Listed here are 9 crystals of four elements with their Poisson's ratio, transverse speed of sound, elastic constant C13 and volume per atom, as calculated with PET-OMat-S in UPET 0.3.1.

<table>
<tr><th>crystal</th><th>structure</th><th>Poisson's ratio</th><th>transverse speed of sound (km/s)</th><th>C13 (GPa)</th><th>volume per atom (Å³)</th></tr>
<tr><td>Cu2AgAuSn2</td><td>I4mm</td><td>0.3545</td><td>1.6</td><td>71.49</td><td>18.732</td></tr>
<tr><td>Mg2Cd3SeS4</td><td>R3m</td><td>0.3464</td><td>2.1</td><td>34.51</td><td>25.649</td></tr>
<tr><td>MnCd4Te4Se</td><td>R3m</td><td>0.3383</td><td>1.6</td><td>23.96</td><td>34.132</td></tr>
<tr><td>Mn2CoCuSb2</td><td>R3m</td><td>0.2885</td><td>2.5</td><td>58.30</td><td>17.637</td></tr>
<tr><td>Al2In4Sb3As3</td><td>P3m1</td><td>0.2765</td><td>2.2</td><td>24.14</td><td>30.899</td></tr>
<tr><td>Li2VCo3O8</td><td>R3m</td><td>0.2709</td><td>3.8</td><td>72.36</td><td>9.479</td></tr>
<tr><td>AlGa3SbAs3</td><td>P3m1</td><td>0.2511</td><td>2.6</td><td>25.04</td><td>25.430</td></tr>
<tr><td>HfTa3Al2C2</td><td>P3m1</td><td>0.2389</td><td>3.1</td><td>113.47</td><td>15.024</td></tr>
<tr><td>NbCrAlC</td><td>P6_3mc</td><td>0.2239</td><td>4.2</td><td>101.06</td><td>13.102</td></tr>
</table>

Where one crystal has a higher transverse speed of sound than another, its Poisson's ratio is usually lower. The tendency does not hold for Mg2Cd3SeS4 and MnCd4Te4Se: with 2.1 km/s the transverse speed of sound of Mg2Cd3SeS4 is higher than the 1.6 km/s of MnCd4Te4Se, while the Poisson's ratio of Mg2Cd3SeS4, 0.3464, is higher than that of MnCd4Te4Se, 0.3383. No crystal here exceeds the Poisson's ratio of Cu2AgAuSn2, which is 0.3545, and none falls below that of NbCrAlC, which is 0.2239. Taking only the 4 crystals that contain aluminium, I get a mean Poisson's ratio of 0.2476. For the rest the mean is 0.3197.